Calculated density of states near the Fermi level and Fermi velocity of crystals of two elements

Calculations with WC in PySCF 2.15.1 gave the density of states near the Fermi level and Fermi velocity shown here for 15 crystals of two elements. Lattice parameters and atomic positions come from an earlier relaxation with PBEsol. The mean atomic mass derives from the composition alone and was not part of the calculations.

```
crystal    structure  DOS within 0.2 eV of the Fermi level (states/eV per atom)  mean atomic mass (u)  mean Fermi velocity (×10⁵ m/s)
TaW2          I4/mmm                                                        0.4                   183                            8.25
Ta2C       CdI2 type                                                        0.2                   125                            4.61
Ta2Ge      CdI2 type                                                        0.4                   145                            3.85
YSc          WC type                                                        1.9                    67                            2.65
W3Mo            Cmmm                                                        0.5                   162                            7.41
W2Mo          I4/mmm                                                        0.5                   155                            7.23
CuIr          P4/mmm                                                        1.5                   128                            3.57
TaNb2         I4/mmm                                                        1.3                   122                            5.00
TaCu            R-3m                                                        0.8                   122                            5.48
MoP      zinc blende                                                        1.1                    63                            2.75
Fe3Si          Fm-3m                                                        0.7                    49                            2.69
Ta2B       CdI2 type                                                        0.7                   124                            4.03
Ta2Si      CdI2 type                                                        0.4                   130                            4.79
LuY          WC type                                                        1.8                   132                            2.88
WMo             Cmmm                                                        0.5                   140                            7.79
```

The highest Fermi velocity in the table belongs to TaW2 (8.25 ×10⁵ m/s), the lowest Fermi velocity to YSc (2.65 ×10⁵ m/s). Crystals with a higher mean atomic mass tend to have a higher Fermi velocity. An exception is LuY: its mean atomic mass is higher than that of TaNb2 (132 u against 122 u), but its Fermi velocity is lower (2.88 ×10⁵ m/s against 5.00 ×10⁵ m/s). For the 4 entries that contain tungsten, the mean Fermi velocity is 7.67 ×10⁵ m/s, compared with 3.85 ×10⁵ m/s for all other entries. Down the group, the Fermi velocity neither rises nor falls throughout: Ta2C 4.61 ×10⁵ m/s, Ta2Si 4.79 ×10⁵ m/s, Ta2Ge 3.85 ×10⁵ m/s.